Table of bulk modulus and elastic constant C11 for crystals of three elements

For 12 crystals of three elements I ran SevenNet-0+D3(BJ) calculations in SevenNet to get the bulk modulus and elastic constant C11. The values are in the table.

| crystal | bulk modulus (GPa) | C11 (GPa) |
|---|---|---|
| CsSrI3 (cubic perovskite) | 14.0 | 33 |
| MgPbO2 (P4mm) | 33.6 | 104 |
| Ca2HN (P-3m1) | 52.8 | 119 |
| CdHg4S5 (I-4m2) | 54.5 | 70 |
| Zn4TeSe3 (P3m1) | 60.1 | 87 |
| MgZnF4 (P-42_1m) | 99.1 | 125 |
| SnSiO4 (R-3m) | 100.6 | 134 |
| ZrPdGe (half-Heusler) | 141.2 | 158 |
| KTaO2 (P6_3/mmc) | 147.6 | 297 |
| TiNiSi (half-Heusler) | 162.2 | 228 |
| MgTiO3 (R3c) | 163.2 | 283 |
| Ga2CdO4 (spinel) | 169.1 | 200 |

On the whole the bulk modulus goes up with the elastic constant C11, with some exceptions. KTaO2 and Ga2CdO4 do not fit the trend: elastic constant C11 297 GPa against 200 GPa, yet bulk modulus 147.6 GPa against 169.1 GPa, so the bulk modulus of KTaO2 is lower.